Using UPET 0.3.1, I obtained the mean nearest-neighbour distance and density of 10 crystals that contain thallium at the PET-MAD-S 1.6 level. These calculated values are listed in the table. Unlike the other columns, the mean atomic mass is not a result of the calculations but is fixed by the formula.

```
crystal            mean atomic mass (u)  mean nearest-neighbour distance (Å)  density (g/cm³)
TlI (Cmcm)                          166                                 3.36             6.86
NaTlTe2 (I-4m2)                     121                                 3.19             6.28
TlAuAs2 (P4/mmm)                    138                                 2.78             9.87
ZrZnTl2S4 (C2/m)                     87                                 2.65             6.17
Na4TlBrF4 (R-3m)                     45                                 2.47             4.58
Cs2TlWF6 (Fm-3m)                     77                                 2.35             6.18
TiTl2F6 (P-3m1)                      63                                 2.10             6.56
GaTlAg2O4 (P-3m1)                    69                                 2.09             8.25
YTlGe2N4 (I-4)                       62                                 2.02             7.20
AlTl4AgH8 (Cmmm)                     69                                 2.01             6.49
```

- The mean nearest-neighbour distance ranges from 2.01 Å for AlTl4AgH8 to 3.36 Å for TlI.
- Crystals with a larger mean nearest-neighbour distance tend to have a higher mean atomic mass as well, although the trend is not strict.
- The trend breaks down for Na4TlBrF4 relative to AlTl4AgH8. Its mean nearest-neighbour distance is larger, at 2.47 Å against 2.01 Å, but its mean atomic mass is lower, at 45 u against 69 u.